Formation energy and longitudinal speed of sound of crystals of three elements

The table below gives formation energy and longitudinal speed of sound for 8 crystals of three elements, calculated with HSE06 using the unnamed plane-wave code. The mean atomic mass in the table is not a result of the calculations. It follows directly from the formula.

| crystal | formation energy (eV/atom) | mean atomic mass (u) | longitudinal speed of sound (km/s) |
|---|---|---|---|
| Lu3MgO (Pm-3m) | −1.1373 | 113 | 4.065 |
| Zr3WSi2 (Fmm2) | −0.6538 | 86 | 6.338 |
| ZrTaV4 (Pmma) | −0.0258 | 79 | 5.216 |
| Zr4Si3Ge5 (Cm) | −0.6673 | 68 | 6.226 |
| GaIrO4 (I4_1md) | −1.1288 | 54 | 6.737 |
| AgAsN2 (I-42d) | 0.5659 | 53 | 5.696 |
| TiCo2Si2 (I4/mmm) | −0.4596 | 44 | 7.676 |
| Mg2Sc6N (Fm-3m) | −0.4771 | 37 | 6.732 |

Across the table, a higher mean atomic mass tends to go with a lower longitudinal speed of sound. Compare Zr3WSi2 with AgAsN2. Although Zr3WSi2 has the higher mean atomic mass (86 u, against 53 u), its longitudinal speed of sound of 6.338 km/s is higher than the 5.696 km/s of AgAsN2.